Calculations with rVV10 in Quantum ESPRESSO supplied the band gaps for the 10 crystals of three elements listed here. All structures entered the calculations already relaxed, the relaxation having been done with r2SCAN+D3(BJ). The mean atomic mass is included for reference. It depends only on the formula and not on any calculation.

| crystal | structure | mean atomic mass (u) | band gap (eV) |
|---|---|---|---|
| NbS2Cl2 | C2/m | 45.6 | 1.411 |
| Ga2SeS | P-3m1 | 62.6 | 1.182 |
| WSeS | P-3m1 | 98.3 | 0.792 |
| Zr2Sn3Se10 | C2/m | 88.6 | 0.245 |
| ZrGeTe4 | Cmc2_1 | 112.4 | 0.221 |
| ReWS4 | P-6m2 | 83.0 | 0.000 |
| ZnSnN2 | R3m | 53.0 | 0.000 |
| PtWS4 | P-6m2 | 84.5 | 0.000 |
| Al3B5N8 | P3m1 | 15.4 | 0.000 |
| Pt2Se3S | Pm | 109.9 | 0.000 |

The mean atomic mass does not appear to follow the band gap in any recognisable way here.